Crystals that contain iron: mean nearest-neighbour distance and density

This table collects calculated mean nearest-neighbour distance and density for 12 crystals that contain iron. The calculations were carried out in SIESTA 5.4.2 with revPBE. The mean atomic mass in the table is not a calculated result, as it follows directly from the chemical formula.

```
crystal	structure	mean nearest-neighbour distance (Å)	mean atomic mass (u)	density (g/cm³)
CrFeO3	R32	1.968	31	5.096
FeNiMo4B4	C2/m	2.094	54	8.602
FeNiW4B4	C2/m	2.104	89	14.094
BiFeO3	Pnma	2.110	63	8.257
BiFeO3	cubic perovskite	2.119	63	8.665
FeSi	P2_13	2.290	42	6.225
FeRuSi4	R-3m	2.356	45	5.211
V6FeNi	Pm-3	2.400	53	6.760
FeNi	CsCl type	2.500	57	7.907
FeNi	R-3m	2.548	57	8.127
TiFe	CsCl type	2.580	52	6.510
TaNbIn2Fe4	R-3m	2.674	91	10.223
```

In most cases a higher density goes with a higher mean atomic mass. FeNiMo4B4 goes against this. Its density is higher than that of FeNi (CsCl type) (8.602 g/cm³ against 7.907 g/cm³), yet its mean atomic mass is lower (54 u against 57 u). The lower density of FeNi (CsCl type) compared with FeNiMo4B4, despite its heavier atoms, is explained by the space they occupy: the volume per atom is 12.0 Å³ for FeNi (CsCl type) and 10.5 Å³ for FeNiMo4B4. Since density is mean atomic mass over volume per atom, the larger volume more than offsets the extra mass. The density is highest for FeNiW4B4, at 14.094 g/cm³, and lowest for CrFeO3, at 5.096 g/cm³.

revPBE usually gives volumes slightly larger than measured ones, and so densities that are slightly too low. This type of calculation does not establish that every crystal listed can be made. Some of them exist only on paper.